Results for crystals that contain niobium: densities of states near the Fermi level

The following table holds calculated densities of states near the Fermi level for 10 crystals that contain niobium. The calculations used PBEsol and were run in CP2K. The structures entering these calculations are those obtained earlier by relaxation with PBE+D3(BJ). Only the mean atomic mass comes from the formula. It is not an outcome of the calculations.

```
crystal     structure  mean atomic mass (u)  DOS within 0.2 eV of the Fermi level (states/eV per atom)
NbWSe2S2           Pm                 83.13                                                        0.4
TaNbPdS6           Cm                 63.63                                                        0.2
NbGaSe2S2        P2/m                 64.12                                                        0.3
NbSbTe2Se2      P-6m2                104.63                                                        0.7
NbWS4              Cm                 67.50                                                        0.5
NbAsS4             Cm                 49.34                                                        0.2
NbMoSe2S2        P3m1                 68.49                                                        0.5
NbSeS           P-6m2                 67.98                                                        0.9
NbBiTe2Se2      P-6m2                119.17                                                        0.6
NbSe2        P6_3/mmc                 83.62                                                        0.8
```

Although the mean atomic mass of NbWS4 (67.50 u) is close to that of NbSeS (67.98 u), their densities of states near the Fermi level differ clearly, at 0.5 states/eV per atom and 0.9 states/eV per atom. In most cases, where the mean atomic mass is higher, the density of states near the Fermi level is higher too. Compare NbBiTe2Se2 and NbSeS: the first has the higher mean atomic mass, 119.17 u against 67.98 u, but its density of states near the Fermi level is lower, 0.6 states/eV per atom against 0.9 states/eV per atom. The calculations say nothing about whether each of these crystals can be made. Some of them have so far existed only on paper.